**A table of defect formation energy and maximum shift of a host atom for point defects in crystals that contain tungsten**

We report the defect formation energy and maximum shift of a host atom of 16 point defects in crystals that contain tungsten, calculated at the PBE level with Quantum ESPRESSO.

| crystal | crystal structure | defect | defect formation energy (eV) | max. shift of a host atom (Å) |
|---|---|---|---|---|
| TiWSi2 | Imm2 | O interstitial, cell of 33 atoms | -0.57 | 1.05 |
| WMoO6 | P4cc | O vacancy (next to 1 W), cell of 31 atoms | 2.56 | 0.65 |
| BaWO4 | I4_1/a | Cu interstitial, cell of 25 atoms | 3.75 | 0.61 |
| W3Si5Ge | Cm | C interstitial, cell of 28 atoms | 4.04 | 0.23 |
| WMoN2 | P3m1 | Mo vacancy (site 1 of 2), −2% biaxial strain in the (0001) plane, cell of 31 atoms | 0.19 | 0.18 |
| Li2TiWO6 | R3 | Li-on-Ti antisite, cell of 40 atoms | 9.66 | 0.17 |
| HfWO4 | P4/mmm | Cu interstitial, cell of 25 atoms | 4.84 | 0.16 |
| W2MoSi6 | C222 | H interstitial, cell of 37 atoms | 2.12 | 0.16 |
| Ti3WSi4 | Pmm2 | Si-on-W antisite, cell of 32 atoms | 0.67 | 0.14 |
| VWMo2Si8 | I-4m2 | Si vacancy (next to 2 Mo, 5 Si, 2 V and 1 W), cell of 23 atoms | 2.90 | 0.10 |
| W3MoSi8 | Pmmm | W vacancy (site 2 of 2), cell of 23 atoms | 3.15 | 0.07 |
| PtW | P4/mmm | Pt vacancy, cell of 31 atoms | 2.46 | 0.07 |
| Co3W | Cu3Au type | C interstitial, cell of 33 atoms | 0.73 | 0.07 |
| W2MoS6 | – | W vacancy (site 2 of 2), sheet, cell of 26 atoms | 6.76 | 0.05 |
| W | bcc | W vacancy, cell of 31 atoms | 3.37 | 0.03 |
| ZrW2 | cubic Laves | W-on-Zr antisite, cell of 24 atoms | 1.24 | 0.02 |

The highest defect formation energy in the table belongs to the Li-on-Ti antisite in Li2TiWO6 (9.66 eV), the lowest to the O interstitial in TiWSi2 (-0.57 eV). No clear relation between maximum shift of a host atom and defect formation energy is apparent in this table. Among the 4 crystals that contain oxygen, the mean defect formation energy is 5.20 eV. For all others it is 2.25 eV. Defect energies are for neutral defects, with atoms exchanged with the pure elements.